The table below lists the minimum direct gap and electron affinity of 8 sheets that contain selenium, calculated with PBEsol+D3(BJ) in GPAW. Prior to these calculations, the structures had been relaxed with PBE+D3(BJ).

| crystal | form | minimum direct gap (eV) | electron affinity (eV) |
|---|---|---|---|
| GeAsSe | single layer | 1.948 | 3.5 |
| Bi2Sb4Te3Se6 | 2 layers | 0.532 | 4.6 |
| Sb2Se3 | 2 layers | 0.302 | 5.0 |
| Ga3Te2Se | single layer | 1.570 | 3.7 |
| Bi2Sb4Te6Se3 | single layer | 1.046 | 4.2 |
| SnSe2 | 5 layers | 0.777 | 5.4 |
| BiSbSe3 | 2 layers | 0.418 | 4.9 |
| InSe | turned 180°, Se over Se | 1.199 | 4.4 |

Crystals with a larger electron affinity tend to have a smaller minimum direct gap, although the relation is not strict. A counterexample is provided by SnSe2 and BiSbSe3. The former has the larger electron affinity, 5.4 eV as opposed to 4.9 eV, but the larger minimum direct gap, 0.777 eV as opposed to 0.418 eV.